Computed layer spacing and work function for a set of sheets that contain iodine

Table 1 gives calculated values of layer spacing and work function for 12 sheets that contain iodine. The calculations used PBE+D3(BJ) and were run in VASP 6.6.1.

| crystal | form | layer spacing (Å) | work function (eV) |
|---|---|---|---|
| Sr2CuI2O2 | 2 layers | 9.80 | 6.016 |
| TiIN | 2 layers | 8.89 | 5.281 |
| Ni3CuI8 | 2 layers | 6.44 | 5.225 |
| GaCuI4 | 3 layers | 6.66 | 4.994 |
| GeBi2I2 | 2 layers | 10.51 | 4.711 |
| YCI | 2 layers | 10.37 | 4.362 |
| La2PI2 | 3 layers | 10.81 | 4.301 |
| LaCeTeI2 | 2 layers | 10.95 | 3.812 |
| Ti5AlI2 | 2 layers | 11.06 | 3.808 |
| La2TeI2 | 2 layers | 10.88 | 3.799 |
| Ce2TeI2 | parallel, I over I | 11.72 | 3.794 |
| NbIN | parallel, I over I | 12.10 | 3.647 |

The data show a tendency for the layer spacing and the work function to move in opposite directions. A crystal with a larger layer spacing mostly has a smaller work function. A counterexample is found in Sr2CuI2O2 and Ni3CuI8. With 9.80 Å against 6.44 Å, Sr2CuI2O2 has the larger layer spacing. With 6.016 eV against 5.225 eV, its work function is still larger than that of Ni3CuI8.